**Band gap, formation energy and density of crystals that contain oxygen**

Calculated values of band gap, formation energy and density are given for 9 crystals that contain oxygen. All calculations were carried out in the unnamed code at the r2SCAN level.

```
crystal             band gap (eV)  formation energy (eV/atom)  density (g/cm³)
CO2 (P4_12_12)               7.53                     −0.9145            3.251
Sr2CdWO6 (Fm-3m)             3.41                     −2.5663            6.770
TiGe3N4O2 (P1)               3.30                     −0.9757            4.032
AlInO3 (Cm)                  2.71                     −2.4020            5.678
AlGa2BiO6 (Cm)               2.49                     −2.0305            6.566
BaCaSn2O6 (I-42m)            2.39                     −2.4274            6.357
SrTi2PbO6 (P4/mmm)           2.30                     −2.9898            6.700
TaSbP4O10 (Pc)               2.06                     −1.7906            4.169
ThSeO (P4/nmm)               1.23                     −3.2305            9.418
```

- The density ranges from 3.251 g/cm³ for CO2 to 9.418 g/cm³ for ThSeO.
- In general, a higher density goes with a lower formation energy in this table, although the relation does not hold for every pair.
- Against this tendency, the formation energy of Sr2CdWO6 (−2.5663 eV/atom) is higher than that of SrTi2PbO6 (−2.9898 eV/atom), even though the density of Sr2CdWO6 (6.770 g/cm³) is higher than that of SrTi2PbO6 (6.700 g/cm³).